Band gap and formation energy across crystals that contain tellurium

Below are calculated band gap and formation energy for 14 crystals that contain tellurium. Method: mBEEF, program: VASP. No calculation is behind the mean atomic mass. It is read off the formula.

| crystal | mean atomic mass (u) | band gap (eV) | formation energy (eV/atom) |
|---|---|---|---|
| GeBi2Te2Se2 (R-3m) | 129.1 | 0.0 | 0.08 |
| Al2TeC (P-4m2) | 48.4 | 0.0 | -0.16 |
| Sn3Te2Se (I4/mmm) | 115.1 | 0.0 | -0.24 |
| Sn4TeSe3 (Cmmm) | 104.9 | 0.0 | -0.28 |
| GaAgHg2Te4 (I-42m) | 136.1 | 0.0 | -0.31 |
| Al2CuAgTe4 (I-4) | 92.0 | 1.6 | -0.46 |
| Al2HgTe4 (P-42m) | 109.3 | 1.0 | -0.49 |
| ZnAl2Te4 (P-42m) | 90.0 | 2.1 | -0.56 |
| Be4Te3Se (P-4m2) | 62.2 | 2.5 | -0.56 |
| Al2CdTe4 (P-42m) | 96.7 | 1.9 | -0.57 |
| Sc2GeTe2Se2 (R-3m) | 82.2 | 0.0 | -0.61 |
| Ga2TeS2 (I4_1md) | 66.2 | 2.6 | -0.65 |
| MgCd2Te3 (Pm) | 105.3 | 1.7 | -0.71 |
| CaAl2Te4 (P-42m) | 86.3 | 1.8 | -0.84 |

Crystals with a larger band gap mostly have a lower formation energy, though not in every case. This does not hold for Al2CuAgTe4 and Sc2GeTe2Se2, though: the band gap of Al2CuAgTe4 is larger (1.6 eV compared with 0.0 eV), yet its formation energy is higher than that of Sc2GeTe2Se2 (-0.46 eV/atom compared with -0.61 eV/atom). 5 of the crystals contain selenium. Their band gap averages 0.5 eV, while the others come to 1.4 eV.